The following table gives 8 crystals of space group Pm together with their lattice parameter b, band gap and lattice parameter a, as obtained from PBE+D3 calculations run in CP2K 2026.2.

| crystal | b (Å) | band gap (eV) | a (Å) |
|---|---|---|---|
| In4Sb2AsP | 4.471 | 0.0 | 6.2902 |
| Al2Ga2Sb3P | 4.246 | 0.0 | 6.9901 |
| Bi4Sb4Te5SeS6 | 4.164 | 0.6 | 7.2172 |
| AlGaSbP | 4.129 | 0.0 | 7.1390 |
| Ga2In2AsP3 | 4.057 | 0.6 | 6.6915 |
| Al3GaAs2P2 | 3.959 | 1.2 | 6.8499 |
| Sn2Se3S | 3.855 | 0.5 | 6.0469 |
| Ga3AlN4 | 3.186 | 2.2 | 5.1872 |

The 4 crystals that contain antimony have a mean band gap of 0.1 eV, while the rest average 1.1 eV. The band gap runs against the lattice parameter b here. In most pairs of crystals, the one with the larger lattice parameter b has the smaller band gap. Not every pair follows this pattern. Compare Bi4Sb4Te5SeS6 and Sn2Se3S: Bi4Sb4Te5SeS6 has the larger lattice parameter b, 4.164 Å to 3.855 Å, and still its band gap, 0.6 eV, is larger than the 0.5 eV of Sn2Se3S. It is worth knowing that PBE+D3 usually gives band gaps smaller than those found by measurement.